## Computed volume per atom and density for crystals of the Cu3Au type

We calculate the volume per atom and density of 14 crystals of the Cu3Au type with LDA, using the unnamed plane-wave code, and collect the values in the table below.

| crystal | volume per atom (Å³) | density (g/cm³) |
|---|---|---|
| Pt3Pb | 16.5 | 19.9 |
| TiCo3 | 10.6 | 8.8 |
| AgPt3 | 15.0 | 19.2 |
| Cd3Pd | 17.3 | 10.6 |
| Ti3Zn | 14.9 | 5.8 |
| Ti3Ag | 15.9 | 6.6 |
| Sc3Al | 20.1 | 3.3 |
| ScAl3 | 16.4 | 3.2 |
| Sc3In | 21.2 | 4.9 |
| Al3Cu | 14.3 | 4.2 |
| V3Pt | 13.2 | 10.9 |
| In3Sb | 25.5 | 7.6 |
| In3As | 23.2 | 7.5 |
| Cu3Pd | 11.8 | 10.5 |

Across these crystals, knowing the density tells little about the volume per atom. The density depends on two quantities only: the mean atomic mass and the volume per atom. Their quotient, in u per Å³, times 1.6605 yields g/cm³. The 3 crystals that contain indium have a mean volume per atom of 23.3 Å³, the others a mean of 15.1 Å³.